Sheets that contain arsenic: band gap and mean nearest-neighbour distance

This page collects calculated band gap and mean nearest-neighbour distance for 14 sheets that contain arsenic. The calculations used PBE as implemented in GPAW 26.7.0.

```
crystal	band gap (eV)	mean nearest-neighbour distance (Å)
BiAs3Te4Se2	0.57	2.8315
As2Te2S	0.73	2.7463
Bi2As2Te3S3	0.47	2.6708
Bi2As2Te2SeS3	0.85	2.6681
Cd2AsBr	0.00	2.6631
TaAsBr	0.00	2.6255
VGe2As	0.00	2.5069
AlCuAsI	0.00	2.4880
InAsS4	0.00	2.4571
SiAs	1.71	2.3778
Si2Ge4As3P3	1.44	2.3731
Si6As5P	1.65	2.3576
SiGeAsP	1.62	2.3511
Ga3As2N	0.00	2.0612
```

Across the table the mean nearest-neighbour distance ranges from 2.0612 Å for Ga3As2N to 2.8315 Å for BiAs3Te4Se2. We see no clear link between the mean nearest-neighbour distance and the band gap among these crystals.